# Single layers that contain selenium: mean nearest-neighbour distance, electron affinity, band gap and ionisation energy

We consider 10 single layers that contain selenium. Their mean nearest-neighbour distance, electron affinity, band gap and ionisation energy, given in the table, are results of WC calculations carried out in SIESTA 5.4.2.

| crystal | mean nearest-neighbour distance (Å) | electron affinity (eV) | band gap (eV) | ionisation energy (eV) |
|---|---|---|---|---|
| PbSe | 2.83 | 3.2 | 1.298 | 4.5 |
| PdSeO3 | 1.83 | 4.2 | 0.945 | 5.1 |
| BiSb5Se9 | 2.85 | 5.0 | 0.579 | 5.5 |
| GeBiSbSe4 | 2.79 | 4.8 | 0.728 | 5.6 |
| ZrSe2 | 2.69 | 5.3 | 0.447 | 5.7 |
| BiSbTeSe2 | 2.92 | 4.9 | 0.877 | 5.8 |
| Bi2Se3 | 2.91 | 5.1 | 0.935 | 6.0 |
| SnSe2 | 2.74 | 5.3 | 0.771 | 6.1 |
| In2Se3 | 2.72 | 5.8 | 0.475 | 6.2 |
| PbSeO3 | 1.93 | 5.3 | 1.065 | 6.3 |

A higher ionisation energy is generally accompanied by a larger electron affinity in this table. Consider, as a counterexample, Bi2Se3 and ZrSe2. The ionisation energy is 6.0 eV for Bi2Se3 and 5.7 eV for ZrSe2, whereas the electron affinity is 5.1 eV and 5.3 eV, so the electron affinity of Bi2Se3 is smaller despite its higher ionisation energy. The ionisation energy is highest for PbSeO3, which reaches 6.3 eV, and lowest for PbSe, which has 4.5 eV.